This table holds the band gap and mean nearest-neighbour distance for 12 films that contain sulfur. None of it is measured: the numbers were computed with PBE, using VASP.

```
crystal           crystal structure                   film  band gap (eV)  mean nearest-neighbour distance (Å)
PbS(001)                  rock salt                  8.8 Å          0.993                                 2.90
LaLuS3(100)                  P2_1/m                 20.6 Å          2.005                                 2.71
SnPb2SeS2(11-20)               P3m1                  6.4 Å          0.546                                 2.66
Cd3TeSeS(010)                    Cm                  6.6 Å          1.533                                 2.60
In4SeS5(100)                     C2                 19.5 Å          0.453                                 2.58
TeS(010)                          –  9 Å, S at the surface          0.000                                 2.52
ZnHg2SeS2(11-20)               P3m1                  8.3 Å          1.004                                 2.45
RuGeS(100)                   Pmn2_1                  4.5 Å          0.000                                 2.34
Pd4S(100)                   P-42_1c                  7.8 Å          0.000                                 2.27
ZnCuS4(001)                  P2_1/c                  8.9 Å          0.000                                 2.19
Ag2SO4(001)                    Fddd                  9.2 Å          1.480                                 1.73
CaSO4(110)                    F-43m                  6.0 Å          5.057                                 1.61
```

Knowing the band gap of a crystal here does not tell you much about its mean nearest-neighbour distance. Of all the entries, PbS(001) has the largest mean nearest-neighbour distance, at 2.90 Å, and CaSO4(110) has the smallest, at 1.61 Å.